Volume per atom, entropy at 298 K, density and elastic constant C12 of crystals with the rock-salt structure

Calculations with PET-OMAD-S in UPET gave volume per atom, entropy at 298 K, density and elastic constant C12 for 11 crystals with the rock-salt structure, as tabulated below.

| crystal | volume per atom (Å³) | entropy at 298 K (J/(K·mol of atoms)) | density (g/cm³) | C12 (GPa) |
|---|---|---|---|---|
| YP | 22.0 | 28.2 | 4.527 | 29.8 |
| SrTe | 36.1 | 46.0 | 4.956 | 8.4 |
| NaF | 12.6 | 26.2 | 2.778 | 20.1 |
| ScS | 17.0 | 24.8 | 3.756 | 23.8 |
| RbBr | 40.1 | 54.4 | 3.425 | 3.1 |
| BaO | 20.9 | 37.4 | 6.087 | 42.7 |
| MgTe | 25.7 | 40.5 | 4.904 | 26.8 |
| AlN | 8.3 | 10.4 | 4.107 | 158.5 |
| CsCl | 40.9 | 52.8 | 3.420 | 5.3 |
| YN | 14.3 | 21.5 | 5.973 | 70.6 |
| TiN | 9.3 | 15.4 | 5.536 | 126.8 |

The highest entropy at 298 K in the table belongs to RbBr at 54.4 J/(K·mol of atoms), the lowest to AlN at 10.4 J/(K·mol of atoms). Crystals with a larger volume per atom mostly have a higher entropy at 298 K as well. Compare YP and BaO: YP has the larger volume per atom (22.0 Å³, 20.9 Å³), yet its entropy at 298 K of 28.2 J/(K·mol of atoms) is lower than that of BaO, 37.4 J/(K·mol of atoms). Mean entropy at 298 K is 15.8 J/(K·mol of atoms) for the 3 crystals that contain nitrogen and 38.8 J/(K·mol of atoms) for the rest.